### Results for crystals of space group C2/m: calculated density, net spin moment per atom, mean nearest-neighbour distance and band gap

For each of 8 crystals of space group C2/m, the density, net spin moment per atom, mean nearest-neighbour distance and band gap given in the table were obtained from r2SCAN calculations carried out with the unnamed plane-wave code.

```
crystal,density (g/cm³),net moment per atom (μB),mean nearest-neighbour distance (Å),band gap (eV)
CrAgO2,6.698,0.0,2.0178,1.7
TaCo5,11.202,1.1,2.4479,0.0
Co2As2O7,4.816,0.5,1.7578,1.5
FeRu5Sn6,9.038,0.5,2.6655,0.0
VO2,4.079,0.3,1.7973,0.0
V3MoO8,5.112,0.4,1.9334,0.0
Al2NiCu3O6,5.471,0.1,1.8502,0.0
Mg4NiO5,4.244,0.2,2.0860,3.1
```

On the whole, a larger mean nearest-neighbour distance is accompanied by a higher density. One departure from the trend concerns Mg4NiO5 and Al2NiCu3O6. With 2.0860 Å against 1.8502 Å, Mg4NiO5 has the larger mean nearest-neighbour distance, but its density (4.244 g/cm³) is lower than that of Al2NiCu3O6 (5.471 g/cm³). With a mean nearest-neighbour distance of 2.6655 Å, FeRu5Sn6 stands at the top of the set. Co2As2O7 stands at the bottom, with 1.7578 Å.